## Crystals that contain zirconium: calculated c-axis Drude plasma energy, mean nearest-neighbour distance, formation energy and product of resistivity and mean free path

We report the c-axis Drude plasma energy, mean nearest-neighbour distance, formation energy and product of resistivity and mean free path of 15 crystals that contain zirconium, calculated at the PBE level with Quantum ESPRESSO.

| crystal | c-axis Drude plasma energy (eV) | mean nearest-neighbour distance (Å) | formation energy (eV/atom) | resistivity × mean free path (×10⁻¹⁶ Ω m²) |
|---|---|---|---|---|
| ZrHf (WC type) | 3.644 | 3.16 | 0.00 | 15.3 |
| ZrHfGe2 (P4/mmm) | 2.587 | 2.73 | -0.67 | 37.4 |
| ZrHfC2 (P4/mmm) | 3.249 | 2.34 | -0.96 | 30.8 |
| ZrHfC2 (R-3m) | 3.334 | 2.34 | -0.96 | 29.7 |
| Zr2CN (P4/mmm) | 6.262 | 2.32 | -1.39 | 11.5 |
| Zr2CN (R-3m) | 6.263 | 2.32 | -1.39 | 10.6 |
| ZrN (rock salt) | 8.647 | 2.30 | -1.76 | 6.7 |
| ZrHfN2 (P4/mmm) | 8.848 | 2.28 | -1.74 | 6.6 |
| ZrHfN2 (P-6m2) | 6.869 | 2.28 | -1.71 | 13.7 |
| ZrTaC2 (P4/mmm) | 6.522 | 2.28 | -0.80 | 10.0 |
| ZrNbC2 (R-3m) | 5.767 | 2.28 | -0.79 | 11.0 |
| ZrNbCN (P3m1) | 4.363 | 2.25 | -1.06 | 23.1 |
| ZrVC2 (P4/mmm) | 5.378 | 2.21 | -0.50 | 10.5 |
| ZrH2 (I4/mmm) | 3.736 | 2.08 | -0.59 | 19.5 |
| ZrB2 (P6/mmm) | 4.240 | 2.07 | -1.02 | 23.1 |

A higher c-axis Drude plasma energy is, for the most part, accompanied by a smaller product of resistivity and mean free path. Comparing ZrHfN2 (P-6m2) with ZrVC2 illustrates a departure from the trend. With a c-axis Drude plasma energy of 6.869 eV against 5.378 eV, ZrHfN2 (P-6m2) might be expected to follow the pattern, yet its product of resistivity and mean free path of 13.7 ×10⁻¹⁶ Ω m² is larger than the 10.5 ×10⁻¹⁶ Ω m² found for ZrVC2. The largest product of resistivity and mean free path in the table belongs to ZrHfGe2 (37.4 ×10⁻¹⁶ Ω m²), and the smallest to ZrHfN2 (P4/mmm) (6.6 ×10⁻¹⁶ Ω m²).